Calculated density, density of states near the Fermi level and lattice parameter a for crystals of space group P4/nmm that contain carbon

The density, density of states near the Fermi level and lattice parameter a shown for these 6 crystals of space group P4/nmm that contain carbon come from r2SCAN calculations run in VASP. The mean atomic mass is not a calculated result but follows from the formula.

| crystal | density (g/cm³) | mean atomic mass (u) | DOS within 0.2 eV of the Fermi level (states/eV per atom) | a (Å) |
|---|---|---|---|---|
| NbAlC | 5.6 | 43.97 | 0.4 | 3.163 |
| NbSiC | 6.2 | 44.33 | 0.4 | 3.254 |
| NbVC | 7.1 | 51.95 | 0.4 | 3.166 |
| NbCrC | 7.5 | 52.30 | 0.5 | 3.116 |
| Nb2CN | 8.0 | 52.96 | 0.4 | 3.138 |
| NbMoC | 8.5 | 66.96 | 0.5 | 3.194 |

The density of states near the Fermi level and the lattice parameter a vary here without a clear connection. The largest lattice parameter a is found for NbSiC and the smallest for NbCrC, with 3.254 Å and 3.116 Å.